Each of the 9 crystals that contain oxygen in the table has its band gap and effective hole mass listed, as calculated with r2SCAN in VASP 6.6.1. These calculations start from structures that had already been relaxed with r2SCAN+rVV10.

<table>
<tr><th>crystal</th><th>band gap (eV)</th><th>hole mass (mₑ)</th></tr>
<tr><td>Pb2OF2 (C2/m)</td><td>3.2</td><td>0.8</td></tr>
<tr><td>MgSnO2 (P4/nmm)</td><td>2.3</td><td>1.0</td></tr>
<tr><td>Sr3PbO4 (Amm2)</td><td>2.2</td><td>0.3</td></tr>
<tr><td>SrPbO2 (Pmc2_1)</td><td>1.7</td><td>0.4</td></tr>
<tr><td>CrClO (Pmmn)</td><td>1.5</td><td>1.1</td></tr>
<tr><td>Mg2ZnGe3O6 (Pm)</td><td>1.4</td><td>1.3</td></tr>
<tr><td>W3Te5O (Cm)</td><td>0.9</td><td>0.9</td></tr>
<tr><td>Lu2Ge2O5 (P-3m1)</td><td>0.8</td><td>1.6</td></tr>
<tr><td>In2Ge2O5 (P-3m1)</td><td>0.5</td><td>1.2</td></tr>
</table>

The largest effective hole mass in the table belongs to Lu2Ge2O5, at 1.6 mₑ. At the other end is Sr3PbO4, with 0.3 mₑ. In most pairs, the crystal with the larger effective hole mass has the smaller band gap. The tendency does not hold for Pb2OF2 and Sr3PbO4. The effective hole mass of Pb2OF2 is larger, at 0.8 mₑ against 0.3 mₑ, but its band gap is larger: 3.2 eV against 2.2 eV. For the 3 crystals that contain lead, the mean effective hole mass is 0.5 mₑ. For all other crystals it is 1.2 mₑ.